Notes on band gaps of crystals of space group F-43m

I ran rSCAN calculations in VASP for 10 crystals of space group F-43m and collected their band gaps in the table below. Structure relaxation was done earlier, with PBEsol. I did not calculate the mean atomic mass. It is fixed by the formula of each crystal.

| crystal | mean atomic mass (u) | band gap (eV) |
|---|---|---|
| CaZrPt4 | 151.94 | 0.00 |
| MgTi4CdO8 | 32.58 | 0.00 |
| MgTi4NiO8 | 28.75 | 0.00 |
| Co5CuS8 | 43.91 | 0.00 |
| BaSrNiAsO6 | 45.46 | 0.00 |
| CaTaBiO6 | 58.44 | 1.44 |
| BaMgZrTiO6 | 39.67 | 2.18 |
| CaTaNbO6 | 45.55 | 2.24 |
| BaCaZrTiO6 | 41.25 | 2.87 |
| BaSrHfTiO6 | 54.73 | 2.92 |

I split the table: the 4 crystals that contain barium average 1.99 eV in band gap, the remaining ones 0.61 eV. I see no clear relation between band gap and mean atomic mass in this table.